Volume per atom, formation energy and maximum atomic spin moment of crystals that contain oxygen

All values in this table were calculated with PBE+U, using VASP 6.6.1. It covers the volume per atom, formation energy and maximum atomic spin moment of 11 crystals that contain oxygen.

```json
[
  {"crystal": "Cd4Fe6SbO12", "structure": "Fmm2", "volume per atom (Å³)": 18.07, "formation energy (eV/atom)": -1.39, "max. spin moment of an atom (μB)": 4.2},
  {"crystal": "SrTa2Fe2O9", "structure": "Cmc2_1", "volume per atom (Å³)": 14.85, "formation energy (eV/atom)": -2.80, "max. spin moment of an atom (μB)": 4.2},
  {"crystal": "Sr2Mn3O5", "structure": "C2/m", "volume per atom (Å³)": 14.18, "formation energy (eV/atom)": -2.35, "max. spin moment of an atom (μB)": 4.5},
  {"crystal": "BaCoP2O7", "structure": "P-1", "volume per atom (Å³)": 13.70, "formation energy (eV/atom)": -2.78, "max. spin moment of an atom (μB)": 2.8},
  {"crystal": "YMn2SbO6", "structure": "R3", "volume per atom (Å³)": 12.82, "formation energy (eV/atom)": -2.52, "max. spin moment of an atom (μB)": 4.6},
  {"crystal": "La4V6O19", "structure": "C2", "volume per atom (Å³)": 12.33, "formation energy (eV/atom)": -2.98, "max. spin moment of an atom (μB)": 1.0},
  {"crystal": "Li2V3O7", "structure": "Fmmm", "volume per atom (Å³)": 11.01, "formation energy (eV/atom)": -2.43, "max. spin moment of an atom (μB)": 1.1},
  {"crystal": "Cr9Cu3O16", "structure": "C2", "volume per atom (Å³)": 10.87, "formation energy (eV/atom)": -2.02, "max. spin moment of an atom (μB)": 3.1},
  {"crystal": "Fe2SiO5", "structure": "Cmc2_1", "volume per atom (Å³)": 10.80, "formation energy (eV/atom)": -2.14, "max. spin moment of an atom (μB)": 4.2},
  {"crystal": "Cr2RuO6", "structure": "P4_2/mnm", "volume per atom (Å³)": 10.53, "formation energy (eV/atom)": -1.90, "max. spin moment of an atom (μB)": 2.8},
  {"crystal": "FeB2O4F", "structure": "P1", "volume per atom (Å³)": 8.70, "formation energy (eV/atom)": -2.45, "max. spin moment of an atom (μB)": 4.3}
]
```

The upper end of the maximum atomic spin moment range was 4.6 μB, for YMn2SbO6. The lower end was 1.0 μB, for La4V6O19. Across these crystals, the maximum atomic spin moment gave no useful indication of the volume per atom.